Below are the formation energies of 15 crystals that contain germanium. They were calculated, not measured. The method was PBE, and the program was VASP 6.6.1. Unlike the other columns, the mean atomic mass is fixed by the formula.

```
crystal	structure	formation energy (eV/atom)	mean atomic mass (u)
SiGe2C2	Cm	0.751	39
Hf4Si3GeO16	P-43m	-2.939	47
V6Ni16Si6Ge	Fm-3m	-0.429	51
HfSi3Ge2C2	Pm	0.005	54
Hf3GeO8	P-4m2	-2.911	61
Ti4Ni4PtSiGe2	Pm	-0.663	66
SrFe2Ge2	Pmmn	-0.146	69
CoNiRuGe6	P3m1	-0.115	73
TiRu6Si3Ge3	P3m1	-0.236	74
VRuGe	Ima2	-0.262	75
WMoSi2Ge2	C2/m	-0.190	80
HfTiNb2Ge8	C222	-0.378	83
ZnGeSb2	I-42d	-0.016	95
Pt7IrSi6Ge2	Pm	-0.624	117
GeSn2Pb	Pm	0.138	129
```

No clear tendency links the mean atomic mass to the formation energy here. The highest formation energy in the table belongs to SiGe2C2, with 0.751 eV/atom. The lowest belongs to Hf4Si3GeO16, with −2.939 eV/atom. The 4 crystals that contain hafnium have a mean formation energy of −1.556 eV/atom. The others have a mean of −0.163 eV/atom.